### Calculated transverse speed of sound, elastic constant C44 and Young's modulus of crystals that contain oxygen

The table below holds 14 crystals that contain oxygen. Its columns give the transverse speed of sound, elastic constant C44 and Young's modulus. The values come from calculations with SevenNet-0 in SevenNet 0.13.0.

```json
[
  {"crystal": "BaGeO3", "structure": "cubic perovskite", "transverse speed of sound (km/s)": 3.701, "C44 (GPa)": 123, "Young's modulus (GPa)": 229},
  {"crystal": "ScAlIn2O6", "structure": "R3", "transverse speed of sound (km/s)": 3.518, "C44 (GPa)": 67, "Young's modulus (GPa)": 184},
  {"crystal": "Nb3RuO8", "structure": "R-3", "transverse speed of sound (km/s)": 3.179, "C44 (GPa)": 62, "Young's modulus (GPa)": 178},
  {"crystal": "MgIn2O4", "structure": "spinel", "transverse speed of sound (km/s)": 2.955, "C44 (GPa)": 60, "Young's modulus (GPa)": 132},
  {"crystal": "In2FeO4", "structure": "spinel", "transverse speed of sound (km/s)": 2.547, "C44 (GPa)": 52, "Young's modulus (GPa)": 108},
  {"crystal": "MgO", "structure": "wurtzite", "transverse speed of sound (km/s)": 3.989, "C44 (GPa)": 49, "Young's modulus (GPa)": 115},
  {"crystal": "TaPb2BiO6", "structure": "R-3", "transverse speed of sound (km/s)": 1.983, "C44 (GPa)": 46, "Young's modulus (GPa)": 101},
  {"crystal": "SrCaCo2O4", "structure": "I4/mmm", "transverse speed of sound (km/s)": 2.825, "C44 (GPa)": 34, "Young's modulus (GPa)": 103},
  {"crystal": "Ti2MnCdO6", "structure": "R3", "transverse speed of sound (km/s)": 3.004, "C44 (GPa)": 33, "Young's modulus (GPa)": 125},
  {"crystal": "La2SnPbO6", "structure": "R-3", "transverse speed of sound (km/s)": 2.248, "C44 (GPa)": 29, "Young's modulus (GPa)": 93},
  {"crystal": "Sr4P2O", "structure": "I4/mmm", "transverse speed of sound (km/s)": 2.631, "C44 (GPa)": 27, "Young's modulus (GPa)": 67},
  {"crystal": "BaZrO2", "structure": "R3m", "transverse speed of sound (km/s)": 2.054, "C44 (GPa)": 26, "Young's modulus (GPa)": 60},
  {"crystal": "MgZnCd2O4", "structure": "P3m1", "transverse speed of sound (km/s)": 2.148, "C44 (GPa)": 20, "Young's modulus (GPa)": 69},
  {"crystal": "Li2NbVO6", "structure": "R3", "transverse speed of sound (km/s)": 2.152, "C44 (GPa)": 15, "Young's modulus (GPa)": 52}
]
```

MgO has the highest transverse speed of sound here, 3.989 km/s. TaPb2BiO6 has the lowest, 1.983 km/s. Crystals with a higher Young's modulus mostly have a higher transverse speed of sound as well. This is a tendency, not a strict rule. One exception is Nb3RuO8 against MgO. Nb3RuO8 has the higher Young's modulus (178 GPa against 115 GPa). Yet its transverse speed of sound is lower: 3.179 km/s against 3.989 km/s. TaPb2BiO6 and SrCaCo2O4 are a useful pair. They share nearly the same Young's modulus (101 GPa and 103 GPa). Yet their transverse speed of sound is clearly different (1.983 km/s and 2.825 km/s).